**Computed energy above the bulk, electron affinity and mean nearest-neighbour distance of sheets that contain zirconium**

The following table covers 7 sheets that contain zirconium. It shows their calculated energy above the bulk, electron affinity and mean nearest-neighbour distance, obtained with LDA in CP2K.

```
crystal	form	energy above the bulk (J/m²)	electron affinity (eV)	mean nearest-neighbour distance (Å)
ZrSe2	4 layers	0.277	5.5	2.657
ZrSeS	2 layers	0.265	5.5	2.569
Zr3Se2S4	single layer	0.264	5.5	2.546
ZrSnS4	single layer	0.256	6.6	2.527
ZrTiSn2S8	2 layers	0.243	6.0	2.439
ZrBrN	2 layers	0.150	5.0	2.318
ZrNCl	2 layers	0.148	5.1	2.306
```

The mean nearest-neighbour distance and the energy above the bulk give exactly the same order. Sorting by either one lists the crystals in the same sequence. Of all the crystals here, ZrSe2 has the highest energy above the bulk, with 0.277 J/m². The lowest energy above the bulk is found for ZrNCl, with 0.148 J/m².